## Crystals that contain cadmium: band gap on the k-point mesh and net spin moment per atom

Below are band gap on the k-point mesh and net spin moment per atom for 7 crystals that contain cadmium. These are calculated values, obtained with r2SCAN in VASP. The crystal structures were relaxed beforehand with PBE+U. Zero stands for any gap under 0.1 eV. Mean atomic masses are given from the formula and are not calculation results.

| crystal | structure | mean atomic mass (u) | gap on the k-point mesh (eV) | net moment per atom (μB) |
|---|---|---|---|---|
| CsCdFeF6 | Imma | 46 | 2.5 | 0.000 |
| Mn9Zn2CdO16 | C2 | 35 | 1.0 | 0.179 |
| CdFe4NiO8 | R3m | 37 | 0.9 | 0.857 |
| CdFeTe3O8 | C2 | 52 | 0.9 | 0.000 |
| LaCr3CdO7 | Cmm2 | 43 | 0.4 | 0.750 |
| CdNi11O16 | P-4m2 | 36 | 0.0 | 0.072 |
| MnCd3FeO5 | Cm | 53 | 0.0 | 0.000 |

The net spin moment per atom and the mean atomic mass tend to move in opposite directions in this table. Compare CdFe4NiO8 with Mn9Zn2CdO16. The net spin moment per atom is 0.857 μB for CdFe4NiO8 and 0.179 μB for Mn9Zn2CdO16. The mean atomic mass is 37 u for CdFe4NiO8 and 35 u for Mn9Zn2CdO16, so CdFe4NiO8 has the higher mean atomic mass despite its larger net spin moment per atom.

Some of these crystals exist only on paper. Calculations like these cannot show whether all of them can be made.